# Computed maximum shift of a host atom, gap between filled and empty levels and outward shift of the neighbours for sulfur vacancies in crystals that contain sulfur

For 9 sulfur vacancies in crystals that contain sulfur, the maximum shift of a host atom, gap between filled and empty levels and outward shift of the neighbours given below were obtained from r2SCAN calculations carried out in VASP.

| crystal | crystal structure | defect | max. shift of a host atom (Å) | gap between filled and empty levels (eV) | mean outward shift of neighbours (Å) |
|---|---|---|---|---|---|
| MgCd2S3 | P3m1 | S vacancy (next to 4 Cd), cell of 23 atoms | 0.65 | 1.626 | -0.36 |
| MgZnCd4S6 | P3m1 | S vacancy (site 2 of 6), cell of 35 atoms | 0.64 | 2.067 | -0.45 |
| NaS | P6_3/mmc | S vacancy, cell of 31 atoms | 0.31 | 1.821 | -0.31 |
| CdS | rock salt | S vacancy, cell of 31 atoms | 0.08 | 0.000 | 0.08 |
| BeCd3Se2S2 | P3m1 | S vacancy (next to 4 Cd), cell of 31 atoms | 0.62 | 1.200 | -0.36 |
| Zn2BeCd3S6 | P3m1 | S vacancy (site 5 of 6), cell of 35 atoms | 0.52 | 1.772 | -0.33 |
| Mg4CdS5 | R3m | S vacancy (site 4 of 5), cell of 29 atoms | 0.80 | 2.753 | -0.26 |
| RuS2 | Pa-3 | S vacancy, cell of 23 atoms | 0.30 | 0.488 | -0.01 |
| PbSnS2 | Pmmm | S vacancy (next to 6 Pb), cell of 23 atoms | 0.09 | 0.000 | -0.09 |

Averaged over the 3 crystals that contain magnesium, the gap between filled and empty levels is 2.149 eV. For the remaining crystals the mean is 0.880 eV. A larger gap between filled and empty levels is, for most entries, accompanied by a larger maximum shift of a host atom. One exception concerns the S vacancy in NaS and the S vacancy in MgCd2S3. The gap between filled and empty levels is larger for the S vacancy in NaS (1.821 eV) than for the S vacancy in MgCd2S3 (1.626 eV), whereas the maximum shift of a host atom is smaller for the S vacancy in NaS (0.31 Å) than for the S vacancy in MgCd2S3 (0.65 Å).